Results for films that contain boron: density of states near the Fermi level and work function

Runs in GPAW with LDA gave the density of states near the Fermi level and work function of the 9 films that contain boron listed in the table. Structures used here came from an earlier relaxation with r2SCAN.

```
crystal,crystal structure,film,DOS within 0.2 eV of the Fermi level (states/eV per atom),work function (eV)
MgB2(10-11),P6/mmm,10.6 Å,0.26,3.8
YNi2B2C(100),I4/mmm,7.0 Å,0.50,4.4
AlMoB(001),Cmcm,6.2 Å,0.70,4.6
WB2(10-10),P6_3/mmc,10.1 Å,0.23,4.7
RhB(10-10),NiAs type,5.8 Å,0.24,4.8
AlRe2B2(110),Cmmm,8.8 Å,0.58,5.1
MoB2(10-11),P6/mmm,4.1 Å,0.58,5.2
RuB2(100),Pmmn,5.7 Å,0.37,5.3
CrB4(010),Pnnm,5.4 Å,0.36,6.0
```

Comparing the work function with the density of states near the Fermi level gave no clear pattern for this set. The work function ranged from 3.8 eV for MgB2(10-11) up to 6.0 eV for CrB4(010).